With rev-vdW-DF2 in CP2K, the density and volume per atom were calculated for 17 crystals that contain tin, and the table collects the results.

| crystal | density (g/cm³) | volume per atom (Å³) |
|---|---|---|
| GeSn3O8 (P2) | 6.569 | 11.7 |
| HfSnPb2O6 (I4mm) | 9.409 | 14.3 |
| CuRh2Sn (Heusler) | 10.605 | 15.2 |
| ScPd2Sn (Heusler) | 8.724 | 17.9 |
| Nb6IrSn (Pm-3) | 10.031 | 18.0 |
| CuHg2Sn (Heusler) | 10.765 | 22.5 |
| Hf2Sn2Se3S5 (Pm) | 5.701 | 24.1 |
| SrSnS3 (R3m) | 4.057 | 24.8 |
| SnS (P4/nmm) | 4.731 | 26.5 |
| GeSn2Se3 (P-3m1) | 5.678 | 26.7 |
| Sn2SeS (Pmn2_1) | 5.298 | 27.3 |
| ZrSnSe4 (Cmmm) | 5.212 | 27.9 |
| Sn3As4 (I-43d) | 5.442 | 28.6 |
| TiSnTe4 (P3m1) | 6.014 | 31.2 |
| MgSnSe2 (P-6m2) | 3.762 | 33.2 |
| Sn3As4 (P6_3/m) | 4.605 | 33.8 |
| Rb2Sn2I3Cl3 (Pmmm) | 3.526 | 42.2 |

The volume per atom and the density tend to move in opposite directions across the table. The tendency does not hold for TiSnTe4 and SrSnS3: the volume per atom of TiSnTe4 is larger (31.2 Å³ against 24.8 Å³), but its density, 6.014 g/cm³, is higher than that of SrSnS3, 4.057 g/cm³.

TiSnTe4 owes its greater density over SrSnS3 to the mass of its atoms: 112.83 u on average, compared with 60.50 u. Since density is mass per atom over volume per atom, this outweighs its larger volume per atom. In the table, the highest density belongs to CuHg2Sn (10.765 g/cm³) and the lowest density to Rb2Sn2I3Cl3 (3.526 g/cm³).